Using UPET, the longitudinal speed of sound and bulk modulus of 15 crystals that contain cobalt were calculated with PET-OMat-S. The results are set out in the table below.

```
crystal        structure  longitudinal speed of sound (km/s)  bulk modulus (GPa)
Al2CoCu2             R3m                                5.51              120.38
Ti4Co3IrSb4        P-43m                                5.26              132.94
Fe6CoGe           P4/mmm                                5.29              143.09
Fe3CoPt3              Cm                                4.05              152.08
FeCoPd2           P4/mmm                                5.05              152.85
MnFeCo2Ni2Pt2       Pmmm                                4.77              154.74
Co2Pt2Si3Ge           Pm                                5.21              171.48
NbCo           CsCl type                                5.27              176.89
HfVCo4Si4           Cmmm                                6.32              182.79
FeCoNi2           P4/mmm                                5.95              187.96
CoPtSi2             P4mm                                5.33              190.89
ZrCo6Si5Ge          P6mm                                7.19              194.35
CoRuSi2             P4mm                                6.42              198.08
TiCo6Si5Ge         P-6m2                                7.47              198.62
CoIr2Ru3           P-3m1                                5.85              279.38
```

The highest bulk modulus in the table belongs to CoIr2Ru3, at 279.38 GPa, and the lowest to Al2CoCu2, at 120.38 GPa. As a rule, though not always, the crystals whose bulk modulus is higher are also those whose longitudinal speed of sound is higher. Compare MnFeCo2Ni2Pt2 with Al2CoCu2. The bulk modulus of MnFeCo2Ni2Pt2 is 154.74 GPa, that of Al2CoCu2 120.38 GPa, and yet the longitudinal speed of sound of MnFeCo2Ni2Pt2 (4.77 km/s) is lower than that of Al2CoCu2 (5.51 km/s). Compare CoPtSi2 and ZrCo6Si5Ge. Their bulk modulus is almost equal, at 190.89 GPa and 194.35 GPa, whereas the longitudinal speed of sound is 5.33 km/s for the one and 7.19 km/s for the other.